For 8 crystals of space group R3m that contain sulfur, the table shows mean nearest-neighbour distances. These are results of PBE calculations run in the unnamed code. Mean atomic mass is taken from the formula rather than calculated.

```
crystal,mean atomic mass (u),mean nearest-neighbour distance (Å)
Ti4SeS7,41.2,2.41
V4SeS7,42.3,2.34
ZrSeS,67.4,2.62
Zn5Te2S3,67.8,2.41
Mn2Hg2SeS3,85.8,2.47
GeSn4Te2S3,89.9,2.90
In4CdAs4S,90.3,2.63
Cd8Te3Se4S,101.9,2.69
```

Of the crystals listed, GeSn4Te2S3 has the largest mean nearest-neighbour distance (2.90 Å). The smallest belongs to V4SeS7 (2.34 Å). As a rule, though with exceptions, a crystal with a higher mean atomic mass here also has a larger mean nearest-neighbour distance. V4SeS7 goes against this. Its mean atomic mass is higher than that of Ti4SeS7 (42.3 u against 41.2 u), yet its mean nearest-neighbour distance is smaller (2.34 Å against 2.41 Å).